**Maximum atomic spin moment and gap between filled and empty levels for a set of phosphorus-doped crystals**

For 9 phosphorus-doped crystals, the table gives the maximum atomic spin moment and gap between filled and empty levels as calculated with HSE06@PBE in GPAW. The geometries come from an earlier relaxation with PBEsol.

```
crystal,crystal structure,defect,max. spin moment of an atom (μB),gap between filled and empty levels (eV)
HfSiSn2O8,Cmmm,"P-doped, cell of 24 atoms",0.32,1.9
Si3GeO8,Cmmm,"P-doped, cell of 24 atoms",0.34,2.2
ZrO2,I4_1/amd,"P-doped, cell of 30 atoms",0.26,1.9
Al2GaInO6,Cm,"P-doped, cell of 30 atoms",0.24,1.1
GeO2,P4_2/mnm,"P-doped, −2% biaxial strain in the (001) plane, cell of 24 atoms",0.30,1.3
Ge2N2O,Cmc2_1,"P-doped, cell of 30 atoms",0.30,2.1
GeSnO4,Cmmm,"P-doped, cell of 24 atoms",0.27,0.8
In6TeSe3S2,–,"P-doped, sheet, cell of 36 atoms",0.18,0.7
Cs2S3,Cmc2_1,"P-doped, cell of 30 atoms",0.20,1.5
```

In the table, P-doped Si3GeO8 has the largest gap between filled and empty levels, at 2.2 eV, and P-doped In6TeSe3S2 has the smallest gap between filled and empty levels, at 0.7 eV. Crystals with a larger maximum atomic spin moment mostly have a larger gap between filled and empty levels as well. An exception: P-doped GeSnO4, with a larger maximum atomic spin moment than P-doped Cs2S3 (0.27 μB against 0.20 μB), has a gap between filled and empty levels of 0.8 eV, which is smaller than the 1.5 eV of P-doped Cs2S3. P-doped GeO2 and P-doped ZrO2 deviate too: the larger maximum atomic spin moment belongs to P-doped GeO2 (0.30 μB, against 0.26 μB for P-doped ZrO2), but so does the smaller gap between filled and empty levels (1.3 eV, against 1.9 eV).